All 11 hydrogen interstitials in crystals that contain germanium in the table were calculated in the unnamed plane-wave code with r2SCAN, and the maximum gap near the Fermi level and maximum shift of a host atom given are the resulting values.

```
crystal,crystal structure,defect,max. gap near the Fermi level (eV),max. shift of a host atom (Å)
CuIrGeS4,Imma,"H interstitial, cell of 29 atoms",0.52,0.207
LaYGeO5,Pc,"H interstitial, cell of 33 atoms",2.59,0.851
SiGe9,I-4,"H interstitial, cell of 41 atoms",0.40,0.437
GeSiC2,P3m1,"H interstitial, cell of 37 atoms",1.77,0.417
Si5GeC4,I-4,"H interstitial, cell of 41 atoms",0.80,0.708
Si2GeSnO8,Imm2,"H interstitial, cell of 37 atoms",3.20,0.289
Cd2SiGeO6,R3,"H interstitial, cell of 41 atoms",2.57,0.731
SiGe3Sn2N8,R3m,"H interstitial, cell of 29 atoms",1.89,0.365
SiGe,Cm,"H interstitial, cell of 33 atoms",0.50,0.478
GeSnO4,P2/c,"H interstitial, cell of 25 atoms",2.35,0.164
Zr3GeO8,Cmmm,"H interstitial, cell of 25 atoms",3.12,0.261
```

Set against each other, the maximum gap near the Fermi level and the maximum shift of a host atom of these crystals show no clear connection. Of all the entries, the H interstitial in Si2GeSnO8 comes out with the largest maximum gap near the Fermi level (3.20 eV) and the H interstitial in SiGe9 with the smallest maximum gap near the Fermi level (0.40 eV).